### Crystals of space group R-3m that contain selenium, elastic constant C13 and band gap from calculation

We report calculated elastic constant C13 and band gap for 11 crystals of space group R-3m that contain selenium. Calculations used PBEsol in VASP 6.6.1.

```
crystal   C13 (GPa)  band gap (eV)
Sn2SeS3          20           0.63
NaYSe2           23           1.71
CsYSe2           24           1.65
Bi4Se3           31           0.00
Pb5Te4Se         36           0.54
SrPbSe2          38           1.37
AlCuSe2          39           0.92
Pb5TeSe4         40           0.28
ZnPbSe2          51           0.00
InAgSe2          59           0.00
Ni2SeS          123           0.00
```

The highest elastic constant C13 is found for Ni2SeS, the lowest elastic constant C13 for Sn2SeS3. A larger band gap is mostly accompanied by a lower elastic constant C13. Compared with Bi4Se3, AlCuSe2 has a larger band gap (0.92 eV against 0.00 eV), while its elastic constant C13 is higher (39 GPa against 31 GPa).

As is usual for PBEsol, the calculated band gaps are expected to fall below measured ones.